# A table of crystals of the CsCl type with their density of states near the Fermi level, mean nearest-neighbour distance and elastic constant C44

For 10 crystals of the CsCl type, the density of states near the Fermi level, mean nearest-neighbour distance and elastic constant C44 given below were calculated with PBEsol using VASP.

| crystal | DOS within 0.2 eV of the Fermi level (states/eV per atom) | mean nearest-neighbour distance (Å) | C44 (GPa) |
|---|---|---|---|
| ZnAg | 0.242 | 2.70 | 67.40 |
| AlCu | 0.323 | 2.56 | 52.57 |
| ZnNi | 0.574 | 2.46 | 122.60 |
| LaIn | 0.585 | 3.37 | 41.00 |
| VMo | 0.657 | 2.63 | 53.43 |
| ScPd | 0.672 | 2.83 | 49.14 |
| ZnRh | 0.794 | 2.58 | 120.30 |
| ZnIr | 0.907 | 2.59 | 138.90 |
| GdMn | 1.147 | 3.01 | 45.51 |
| ZnCo | 1.454 | 2.45 | 143.35 |

The elastic constant C44 ranges from 41.00 GPa for LaIn to 143.35 GPa for ZnCo. The elastic constant C44 and the mean nearest-neighbour distance tend to move in opposite directions: a higher elastic constant C44 usually means a smaller mean nearest-neighbour distance. The tendency does not hold for ZnAg and AlCu. Although ZnAg has the higher elastic constant C44, 67.40 GPa compared with 52.57 GPa, its mean nearest-neighbour distance of 2.70 Å is larger than the 2.56 Å of AlCu.